Films that contain hafnium, calculated work function and density of states near the Fermi level

Logged here are 12 films that contain hafnium with their work function and density of states near the Fermi level, computed at the WC level using GPAW. These runs used structures relaxed previously with PBE.

```json
[
  {"crystal": "HfSn2(0001)", "crystal structure": "–", "film": "13 Å, Sn at the surface", "work function (eV)": 4.08, "DOS within 0.2 eV of the Fermi level (states/eV per atom)": 0.620},
  {"crystal": "HfTa2C3(001)", "crystal structure": "–", "film": "10 Å, Ta at the surface", "work function (eV)": 4.35, "DOS within 0.2 eV of the Fermi level (states/eV per atom)": 0.359},
  {"crystal": "HfC(110)", "crystal structure": "rock salt", "film": "6.6 Å", "work function (eV)": 3.34, "DOS within 0.2 eV of the Fermi level (states/eV per atom)": 0.243},
  {"crystal": "ZrHfN2(110)", "crystal structure": "P4/mmm", "film": "11.4 Å", "work function (eV)": 2.38, "DOS within 0.2 eV of the Fermi level (states/eV per atom)": 0.322},
  {"crystal": "HfSiTe(100)", "crystal structure": "P4/nmm", "film": "3.7 Å", "work function (eV)": 4.47, "DOS within 0.2 eV of the Fermi level (states/eV per atom)": 0.847},
  {"crystal": "HfSi(10-10)", "crystal structure": "NiAs type", "film": "6.5 Å", "work function (eV)": 4.54, "DOS within 0.2 eV of the Fermi level (states/eV per atom)": 0.320},
  {"crystal": "HfPtBi(110)", "crystal structure": "I4mm", "film": "7.2 Å", "work function (eV)": 4.03, "DOS within 0.2 eV of the Fermi level (states/eV per atom)": 0.736},
  {"crystal": "Hf5Sn6Pb4(0001)", "crystal structure": "–", "film": "13 Å, Pb at the surface", "work function (eV)": 4.02, "DOS within 0.2 eV of the Fermi level (states/eV per atom)": 0.722},
  {"crystal": "HfVSi4(010)", "crystal structure": "Amm2", "film": "7.1 Å", "work function (eV)": 4.60, "DOS within 0.2 eV of the Fermi level (states/eV per atom)": 0.421},
  {"crystal": "HfNbC2(010)", "crystal structure": "Pmmn", "film": "4.6 Å", "work function (eV)": 3.48, "DOS within 0.2 eV of the Fermi level (states/eV per atom)": 0.410},
  {"crystal": "ZrHfSi2(010)", "crystal structure": "P2_1/m", "film": "7.6 Å", "work function (eV)": 3.64, "DOS within 0.2 eV of the Fermi level (states/eV per atom)": 0.474},
  {"crystal": "HfTaWC3(001)", "crystal structure": "–", "film": "10 Å, W at the surface", "work function (eV)": 4.79, "DOS within 0.2 eV of the Fermi level (states/eV per atom)": 0.342}
]
```

Work function runs from 2.38 eV for ZrHfN2(110) up to 4.79 eV for HfTaWC3(001). Sorting by density of states near the Fermi level does not bring the work function into any recognisable order here. Nearly matching density of states near the Fermi level values, 0.322 states/eV per atom for ZrHfN2(110) and 0.320 states/eV per atom for HfSi(10-10), sit alongside a clear difference in work function, 2.38 eV against 4.54 eV.